Here we compare 14 crystals that contain carbon. For each, the table gives the elastic constant C33 and volume per atom. These were calculated with PET-OMat-S, using UPET 0.3.1.

| crystal | C33 (GPa) | volume per atom (Å³) |
|---|---|---|
| Ti2Fe4GeC (R-3m) | 360.20 | 10.98 |
| WMoSi2C4 (P3m1) | 458.31 | 11.66 |
| TaNb3Mo2C3 (P3m1) | 404.19 | 13.65 |
| Y2MgC2 (P-6m2) | 244.96 | 18.46 |
| CeBC (I4mm) | 322.85 | 15.87 |
| Ti3C2F (P-4m2) | 186.21 | 11.59 |
| ZrTi6CrC4 (P-6m2) | 219.57 | 12.99 |
| Nb3VWC5 (R3m) | 473.83 | 10.78 |
| ZrTaC2 (P4/mmm) | 581.61 | 12.03 |
| TiSi4C5 (P3m1) | 451.07 | 11.06 |
| Nb4CN2 (I-4m2) | 470.32 | 12.43 |
| Ta2WC3 (I4/mmm) | 654.04 | 10.98 |
| NbAlC2 (P-6) | 404.86 | 11.79 |
| NbRuCN (R3m) | 217.35 | 10.92 |

The largest volume per atom in the table is that of Y2MgC2. The smallest is that of Nb3VWC5. There is no clear tendency linking the volume per atom to the elastic constant C33 here. Nb3VWC5 and NbRuCN have nearly the same volume per atom: 10.78 Å³ and 10.92 Å³. Their elastic constant C33 differs clearly: 473.83 GPa against 217.35 GPa.

A caution applies here. The calculations say nothing about whether each crystal can be made. Some are known only on paper.